Calculations with PBEsol+D3(BJ), performed in Quantum ESPRESSO, yield the band gaps of the 12 crystals of three elements listed below. The structures used here are those obtained earlier by relaxation with PBEsol. Mean atomic masses are included for reference. They are fixed by the formula and are not calculated quantities.

| crystal | structure | band gap (eV) | mean atomic mass (u) |
|---|---|---|---|
| CaCO3 | R-3c | 5.02 | 20 |
| Na8SeS3 | Pm-3m | 2.30 | 30 |
| LiCuS2 | Pnnm | 0.39 | 34 |
| MgZn2O3 | I4/mmm | 1.54 | 34 |
| Zn2SeS | P3m1 | 1.47 | 60 |
| KLaS2 | R-3m | 2.54 | 61 |
| Mg3Te2Se | Imm2 | 2.05 | 68 |
| La2S2O | P2_1/c | 2.25 | 72 |
| GaInSb2 | P3m1 | 0.00 | 107 |
| CsPbBr3 | cubic perovskite | 1.43 | 116 |
| Au2GeSe3 | Cm | 0.00 | 117 |
| MgHgTe2 | P4/mmm | 0.00 | 120 |

Averaged over the 3 crystals that contain oxygen, the band gap is 2.94 eV, compared with 1.13 eV for the others. Crystals with a larger band gap tend to have a lower mean atomic mass. A counterexample is provided by La2S2O and LiCuS2. The band gap is 2.25 eV for La2S2O and 0.39 eV for LiCuS2, so that of La2S2O is larger. The mean atomic mass is 72 u for La2S2O and 34 u for LiCuS2, so that of La2S2O is higher.